For 16 crystals that contain zirconium, the mean nearest-neighbour distance and birefringence given here were computed at the PBEsol level using VASP.

```
crystal        structure  mean nearest-neighbour distance (Å)  birefringence, extraordinary less ordinary index
ZrPdSn      half-Heusler                                 2.73                                              0.00
ZrRuTe      half-Heusler                                 2.70                                              0.00
ZrCoP       half-Heusler                                 2.44                                              0.00
SrZrSO2           P4/mmm                                 2.34                                              0.04
Th2ZrO6            P-3m1                                 2.27                                             −0.01
ZrSnPb2O6          Fm-3m                                 2.22                                              0.00
Sr2ZrTiO6           P4mm                                 2.08                                             −0.08
ZrHfO4            I4_1/a                                 2.06                                             −0.12
ZrHf3O8            I-42m                                 2.06                                             −0.11
ZrTiSn2O6            R3m                                 2.01                                             −0.18
Zr2HfTiO8            I-4                                 1.97                                             −0.14
ZrHf2GeO8          I-42m                                 1.94                                             −0.07
Zr2GeSnO8            I-4                                 1.93                                             −0.07
ZrBN2Cl            I-4m2                                 1.79                                              0.03
ZrHfSiGeO8           I-4                                 1.79                                             −0.04
ZrHfSiGeO8         I-4m2                                 1.77                                              0.08
```

In this set of crystals, the mean nearest-neighbour distance shows no clear dependence on the birefringence.